Films with (110) faces: surface energy, work function and mean nearest-neighbour distance

This table covers 11 films with (110) faces. For each crystal it gives the surface energy, work function and mean nearest-neighbour distance. The values come from calculations with PBE, run in the unnamed code.

```
crystal          crystal structure    film  surface energy (J/m²)  work function (eV)  mean nearest-neighbour distance (Å)
HfC(110)                 rock salt   8.2 Å                  3.577                3.74                                 2.25
ReMoTe2S2(110)                Imm2  15.3 Å                  0.410                4.63                                 2.49
Ti2SiGe(110)                  P2/m   4.5 Å                  1.175                4.52                                 2.66
Hf3CN2(110)                 I4/mmm   6.9 Å                  1.530                2.61                                 2.23
TiNbRu2(110)                P4/mmm   6.5 Å                  2.286                4.50                                 2.65
Al2CoCu(110)                P4/mmm   6.1 Å                  1.557                4.69                                 2.48
HfTiSi4(110)                  F222   6.4 Å                  2.063                4.04                                 2.48
IrSn4(110)                    Ccce  11.3 Å                  0.701                4.13                                 2.71
Sn(110)                        fcc   5.1 Å                  0.314                4.15                                 3.18
ZrTiSi2Ge2(110)               F222   4.4 Å                  1.151                4.27                                 2.57
Zn2AuPd(110)               Heusler   6.6 Å                  0.900                4.70                                 2.67
```

The highest surface energy belongs to HfC(110). The lowest surface energy belongs to Sn(110). In most cases, the crystal with the higher surface energy has the smaller mean nearest-neighbour distance. Ti2SiGe(110) and ReMoTe2S2(110) go against this tendency. The surface energy of Ti2SiGe(110) is higher, at 1.175 J/m² against 0.410 J/m². Yet its mean nearest-neighbour distance is larger, at 2.66 Å against 2.49 Å. The comparison of TiNbRu2(110) with Hf3CN2(110) also runs against the tendency. The surface energy is 2.286 J/m² for TiNbRu2(110) and 1.530 J/m² for Hf3CN2(110), so it is higher for TiNbRu2(110). The mean nearest-neighbour distance is 2.65 Å for TiNbRu2(110) and 2.23 Å for Hf3CN2(110), so it is larger for TiNbRu2(110). The mean surface energy is 2.390 J/m² for the 3 crystals that contain hafnium. It is 1.062 J/m² for all other crystals.